This screening covers 12 crystals that contain indium. For each crystal, the minimum optical phonon frequency, minimum direct gap and volume per atom were computed at the PBEsol+D3(BJ) level using SIESTA.

```
crystal,structure,min. optical phonon at Γ (cm⁻¹),minimum direct gap (eV),volume per atom (Å³)
Al2InN3,I-4m2,151,1.93,11.9
In2O3,R-3c,121,1.08,12.8
In3BP4,P-43m,66,1.02,21.0
GaInP2,P3m1,57,0.71,22.5
AlIn5P6,P3m1,34,1.08,24.3
In2PBr,Pmn2_1,34,1.07,25.4
GaInSe2,R3m,45,0.31,25.6
AlInSbP,Pmm2,60,0.45,26.5
AlInSbP,P-4m2,43,0.23,26.6
In2SeS,R3m,42,0.47,26.7
AlInSbAs,P-4m2,39,0.19,28.1
InTe,P6_3/mmc,16,0.38,33.9
```

The minimum optical phonon frequency of Al2InN3 is the highest in this set, at 151 cm⁻¹. At the other end, InTe has a minimum optical phonon frequency of 16 cm⁻¹. The volume per atom generally decreases with increasing minimum optical phonon frequency. This holds for most, though not necessarily all, of the crystals. Compare AlInSbP (P-4m2) with AlIn5P6. The minimum optical phonon frequency is 43 cm⁻¹ for AlInSbP (P-4m2) and 34 cm⁻¹ for AlIn5P6. The volume per atom, however, is 26.6 Å³ for AlInSbP (P-4m2) and 24.3 Å³ for AlIn5P6, so that of AlInSbP (P-4m2) is larger.